The volume per atom, Fermi velocity and density of crystals that contain silver

I ran r2SCAN calculations in VASP for 8 crystals that contain silver, and the table below gives the volume per atom, Fermi velocity and density that came out of them. I included the mean atomic mass, though it comes from the formula alone and not from the calculations.

| crystal | structure | volume per atom (Å³) | mean Fermi velocity (×10⁵ m/s) | density (g/cm³) | mean atomic mass (u) |
|---|---|---|---|---|---|
| MgAgBi | half-Heusler | 24.714 | 8.3 | 7.641 | 113.72 |
| SrGaAg2 | R-3m | 24.417 | 7.3 | 6.343 | 93.27 |
| MgScAg2 | Heusler | 18.899 | 5.6 | 6.260 | 71.25 |
| InAg | Fd-3m | 21.048 | 11.6 | 8.784 | 111.34 |
| InAgAu | half-Heusler | 22.166 | 11.4 | 10.479 | 139.89 |
| Ag2PdSn | P3m1 | 18.617 | 7.2 | 9.831 | 110.22 |
| AgRu | CsCl type | 15.313 | 3.6 | 11.329 | 104.47 |
| GaAgC | half-Heusler | 13.850 | 6.6 | 7.577 | 63.20 |

The Fermi velocity follows the mean atomic mass fairly well, in the sense that crystals whose mean atomic mass is higher mostly have a higher Fermi velocity too. An example that does not follow the pattern is AgRu, whose mean atomic mass of 104.47 u exceeds the 63.20 u of GaAgC, while the Fermi velocity of AgRu (3.6 ×10⁵ m/s) is lower than that of GaAgC (6.6 ×10⁵ m/s). The highest Fermi velocity belongs to InAg and the lowest Fermi velocity belongs to AgRu, with values of 11.6 ×10⁵ m/s and 3.6 ×10⁵ m/s.